Crystals of four elements compared by mean nearest-neighbour distance, formation energy and density of states near the Fermi level

For 10 crystals of four elements, the mean nearest-neighbour distance, formation energy and density of states near the Fermi level listed here come from calculations with PBEsol, carried out in VASP 6.6.1. Unlike the other columns, the mean atomic mass needs no calculation of this kind, since it comes straight from the formula.

| crystal | structure | mean nearest-neighbour distance (Å) | formation energy (eV/atom) | mean atomic mass (u) | DOS within 0.2 eV of the Fermi level (states/eV per atom) |
|---|---|---|---|---|---|
| Ba2CoWO6 | Fm-3m | 2.131 | -2.4194 | 61.3 | 0.5 |
| SrRu2PbO6 | Fm-3m | 2.125 | -1.4512 | 59.3 | 0.5 |
| Hf2NbMoN4 | P-6m2 | 2.194 | -1.3442 | 75.2 | 0.4 |
| LiNiSO | R3m | 2.055 | -1.0015 | 28.4 | 0.6 |
| Li2TaNbS6 | R-3 | 2.430 | -0.9771 | 48.0 | 0.1 |
| SrTiNiAs2 | I-4m2 | 2.614 | -0.9061 | 68.8 | 0.2 |
| MgInAu2Sn | P-6m2 | 2.755 | -0.3457 | 130.4 | 0.4 |
| HfAlTlP2 | P-4m2 | 2.627 | -0.2201 | 94.4 | 0.7 |
| AlGaInAs3 | I4mm | 2.534 | -0.0948 | 72.7 | 0.3 |
| AlIn2SbN2 | Imm2 | 2.161 | -0.0561 | 67.7 | 0.3 |

In most cases, the crystals with the larger mean nearest-neighbour distance are also the ones with the higher mean atomic mass. Li2TaNbS6 and Ba2CoWO6 go against the tendency: Li2TaNbS6 has the larger mean nearest-neighbour distance of the two (2.430 Å against 2.131 Å), while its mean atomic mass is lower (48.0 u against 61.3 u). At one end of the range stands MgInAu2Sn, whose mean nearest-neighbour distance of 2.755 Å is the largest here. At the other end is LiNiSO, with 2.055 Å.